## Change in volume per atom and distance to the site's neighbours of sulfur-doped crystals

The table below lists the change in volume per atom and distance to the site's neighbours of 15 sulfur-doped crystals, calculated with PBE in VASP.

| crystal | crystal structure | defect | change in volume (%) | mean distance to neighbours (Å) |
|---|---|---|---|---|
| AlB4Sb5 | R3m | S-doped, cell of 30 atoms | −1.3 | 2.275 |
| B2AsN | P-4m2 | S-doped, cell of 32 atoms | −1.1 | 1.936 |
| Al4InSb5 | R3m | S-doped, cell of 30 atoms | −1.0 | 2.610 |
| Zn3CdTeSe3 | Pmm2 | S-doped, cell of 32 atoms | −0.9 | 2.495 |
| InAlSb2 | P-4m2 | S-doped, cell of 32 atoms | −0.7 | 2.648 |
| Al5GaP6 | C222 | S-doped, cell of 24 atoms | −0.6 | 2.448 |
| Al4SbAsP2 | R3m | S-doped, cell of 32 atoms | 0.0 | 2.507 |
| NiMoP | P-62m | S-doped, cell of 27 atoms | 0.0 | 2.238 |
| Al2Ga4P3N3 | P3m1 | S-doped, cell of 36 atoms | 0.7 | 2.381 |
| AlGa4As4P | R3m | S-doped, cell of 30 atoms | 0.7 | 2.498 |
| Ga4As3P | P-43m | S-doped, cell of 32 atoms | 1.4 | 2.517 |
| AlIn5N6 | P3m1 | S-doped, cell of 48 atoms | 2.6 | 2.483 |
| YSc3AlN5 | R3m | S-doped, cell of 30 atoms | 3.2 | 2.501 |
| Al6C3N2 | R-3m | S-doped, cell of 33 atoms | 3.4 | 2.332 |
| SiGe5N8 | R-3m | S-doped, cell of 28 atoms | 5.3 | 2.269 |

For the crystals considered here, the change in volume per atom and the distance to the site's neighbours vary largely independently of each other. A comparison of group means shows that the 3 crystals that contain indium average 2.580 Å in distance to the site's neighbours, and the others 2.366 Å.